Listed below are 12 crystals of four elements together with their elastic constant C13 and maximum zone-centre phonon frequency without LO shift. The values come from PET-MAD-S 1.6 calculations performed in UPET.

| crystal | structure | C13 (GPa) | max. phonon at Γ, no LO shift (cm⁻¹) |
|---|---|---|---|
| CsTlBrF | P4mm | 11 | 221.52 |
| SrLi4Se2Cl2 | P4/mmm | 17 | 471.63 |
| BaSrLi2Br6 | P4/mmm | 19 | 341.03 |
| Zn4CdTe2S3 | R3m | 35 | 327.98 |
| TiTlCuN2 | P-4m2 | 37 | 533.22 |
| Al2GaSb2As | I-4m2 | 42 | 349.54 |
| AgPdSnSb | P3m1 | 53 | 188.82 |
| ZrHf2PC | R3m | 71 | 506.35 |
| MgCdSn2O6 | R3 | 88 | 638.14 |
| AlGa5P2N4 | P3m1 | 88 | 683.24 |
| AlWCN | P3m1 | 125 | 738.38 |
| Zr2HfTa2N5 | R-3m | 190 | 542.81 |

The maximum zone-centre phonon frequency without LO shift is highest for AlWCN and lowest for AgPdSnSb, with values of 738.38 cm⁻¹ and 188.82 cm⁻¹ respectively. A higher maximum zone-centre phonon frequency without LO shift usually goes with a higher elastic constant C13 in this table.

One departure concerns SrLi4Se2Cl2 and AgPdSnSb. The maximum zone-centre phonon frequency without LO shift is 471.63 cm⁻¹ for SrLi4Se2Cl2 and 188.82 cm⁻¹ for AgPdSnSb, while the elastic constant C13 is 17 GPa and 53 GPa respectively, so the elastic constant C13 of SrLi4Se2Cl2 is lower despite the higher maximum zone-centre phonon frequency without LO shift. Averaged over the 4 crystals that contain nitrogen, the maximum zone-centre phonon frequency without LO shift is 624.41 cm⁻¹. The remaining crystals average 380.63 cm⁻¹. With maximum zone-centre phonon frequencies without LO shift of 533.22 cm⁻¹ and 542.81 cm⁻¹, TiTlCuN2 and Zr2HfTa2N5 are nearly alike in this respect, but their elastic constants C13, 37 GPa and 190 GPa, are clearly apart.